The table gives volume per atom and density for 7 crystals of two elements, calculated with PBE+D3(op) in GPAW 26.7.0. Mean atomic mass is not a calculated result. It follows from the formula.

```
crystal	structure	volume per atom (Å³)	density (g/cm³)	mean atomic mass (u)
HgTe	zinc blende	35.42	7.7	164
WS2	P6_3/mmc	17.68	7.8	83
NdN	rock salt	15.81	8.3	79
TiSe	CsCl type	15.98	6.6	63
TiSi2	P6/mmm	13.74	4.2	35
SiO2	R32	16.33	2.0	20
LiO	CsCl type	7.58	2.5	11
```

The smallest volume per atom is that of LiO, 7.58 Å³. The largest is that of HgTe, 35.42 Å³. A higher mean atomic mass tends to go with a larger volume per atom, though not in every case. Not every pair follows the tendency. NdN has a higher mean atomic mass than SiO2 (79 u and 20 u), but its volume per atom is smaller (15.81 Å³ and 16.33 Å³).